# Table of volume per atom and minimum direct gap for crystals of three elements

None of the numbers below were measured. The volume per atom and minimum direct gap of these 13 crystals of three elements were calculated with optB88-vdW in CP2K 2026.2.

```
crystal         structure  volume per atom (Å³)  minimum direct gap (eV)
AlPS4                 I-4                22.177                     2.41
Mo2SeS3             P-6m2                18.975                     0.84
WMo3Te8              Imm2                27.189                     0.85
LaAgO2               R-3m                19.881                     3.25
ZrHf3O8              Amm2                11.074                     4.48
Ba2ZrO4            I4/mmm                17.414                     3.28
LaAlO3   cubic perovskite                11.067                     3.54
KAgF4              I4/mcm                16.528                     1.88
LiYSe2               R-3m                23.221                     2.74
SrZrO3             I4/mcm                14.216                     3.71
ZrHfO4               R-3m                10.890                     3.69
BaSr3O4             Pm-3m                18.569                     2.55
Al3AsP2              P3m1                21.590                     2.42
```

No crystal in the table exceeds the minimum direct gap of ZrHf3O8, at 4.48 eV, and none falls below that of Mo2SeS3, at 0.84 eV. The minimum direct gap generally moves against the volume per atom. Crystals with a larger volume per atom mostly show a smaller minimum direct gap, even if not all of them do. Not every crystal fits. LaAgO2 has a volume per atom of 19.881 Å³ and KAgF4 one of 16.528 Å³, so the volume per atom of LaAgO2 is larger. Yet the minimum direct gap of LaAgO2 is larger: 3.25 eV against 1.88 eV. On average, the minimum direct gap is 3.50 eV for the 7 crystals that contain oxygen and 1.86 eV for the others.